The table below lists the band gap and formation energy of 13 crystals that contain strontium. All values were calculated with PBEsol in Quantum ESPRESSO.

| crystal | band gap (eV) | formation energy (eV/atom) |
|---|---|---|
| SrHfO3 (P4mm) | 3.8 | -3.428 |
| Sr2TeSeO6 (Pm) | 2.6 | -1.942 |
| SrLi2TaNbO7 (P4/nmm) | 1.6 | -2.823 |
| SrAg2O2 (I4_1/amd) | 1.5 | -1.171 |
| SrSn2PbO6 (Fm-3m) | 1.4 | -1.860 |
| SrLiIn3P4 (P-43m) | 0.4 | -0.399 |
| BaSrW2O6 (Fm-3m) | 0.0 | -2.458 |
| Sr2Y2P2C (P-6m2) | 0.0 | -0.537 |
| Sr2Ti2Bi2OF2 (I4/mmm) | 0.0 | -2.208 |
| Sr3Hf2TaO9 (P-3m1) | 0.0 | -3.267 |
| SrCa6Ge (P4/mmm) | 0.0 | -0.095 |
| SrCaZrMnO6 (Pmmm) | 0.0 | -2.809 |
| Sr2FeMoO6 (Fm-3m) | 0.0 | -2.408 |

- The formation energy runs from -3.428 eV/atom for SrHfO3 up to -0.095 eV/atom for SrCa6Ge.
- If you compare the formation energy with the band gap, no clear pattern shows up in this table.
- The crystals that contain oxygen, 10 in all, have a mean formation energy of -2.437 eV/atom, while the other crystals have a mean of -0.344 eV/atom.